We calculated the formation energy, mean nearest-neighbour distance and density of 12 crystals of space group Fddd with PET-OMat-S, using UPET 0.3.1, and list them in the table. Unlike the other columns, the mean atomic mass is not calculated but taken from the chemical formula.

```
crystal   formation energy (eV/atom)  mean nearest-neighbour distance (Å)  mean atomic mass (u)  density (g/cm³)
K2LiVS4                       -1.189                               2.4856                 33.04            2.045
Rb2LiVS4                      -1.202                               2.5206                 44.63            2.536
Cs2LiVS4                      -1.237                               2.5605                 56.49            2.907
Mg2Nb                          0.449                               2.8140                 47.17            3.568
TiSi2                         -0.552                               2.5399                 34.68            4.072
ZrSi2                         -0.551                               2.6635                 49.13            4.872
NbSi2                         -0.546                               2.5688                 49.69            5.564
Al2Ru                         -0.659                               2.5927                 51.68            6.092
TiGe2                         -0.428                               2.6402                 64.38            6.602
HfSi2                         -0.472                               2.6395                 78.22            7.983
NbSn2                         -0.166                               2.9029                110.11            8.011
TaSi2                         -0.469                               2.5614                 79.04            8.915
```

Crystals with a higher formation energy tend to have a larger mean nearest-neighbour distance as well. One exception is TaSi2, which has a higher formation energy than ZrSi2 (-0.469 eV/atom against -0.551 eV/atom) but a smaller mean nearest-neighbour distance (2.5614 Å against 2.6635 Å). The largest mean nearest-neighbour distance belongs to NbSn2 (2.9029 Å) and the smallest to K2LiVS4 (2.4856 Å).